Here we compare 8 films that contain selenium by their electron affinity, minimum direct gap and ionisation energy. Every value comes from a HISS+SOC calculation in the unnamed code. All calculations start from crystal structures that HSE06 has already relaxed.

\begin{tabular}{lrrrrr}
\hline
crystal & crystal structure & film & electron affinity (eV) & minimum direct gap (eV) & ionisation energy (eV) \\
\hline
Ag2SnSeS2(100) & Cmc2\_1 & 6.1 Å & 3.7 & 3.278 & 6.8 \\
Zn4CdTeSe4(11-20) & R3m & 6.1 Å & 3.4 & 2.843 & 6.2 \\
Bi2SeO6(110) & Ccce & 5.3 Å & 3.1 & 4.590 & 7.7 \\
SrAgBiSe3(010) & P2\_1/m & 10.4 Å & 4.1 & 1.904 & 6.0 \\
Mg2ZnSe2S(100) & Cmc2\_1 & 18.5 Å & 3.0 & 3.968 & 7.0 \\
Ag2SnTe2Se(010) & Cmc2\_1 & 20.1 Å & 4.5 & 0.953 & 5.4 \\
GaCdSbSe(11-20) & R3m & 6.5 Å & 4.0 & 1.788 & 5.7 \\
ScInSe2(11-20) & R3m & 7.6 Å & 3.9 & 1.583 & 5.2 \\
\hline
\end{tabular}

Where the minimum direct gap is larger, the ionisation energy tends to be higher too. With a minimum direct gap of 1.583 eV, ScInSe2(11-20) outranks Ag2SnTe2Se(010) at 0.953 eV. Its ionisation energy, however, comes out lower: 5.2 eV for ScInSe2(11-20) against 5.4 eV for Ag2SnTe2Se(010). Bi2SeO6(110) has the highest ionisation energy in the table, 7.7 eV, while ScInSe2(11-20) has the lowest, 5.2 eV.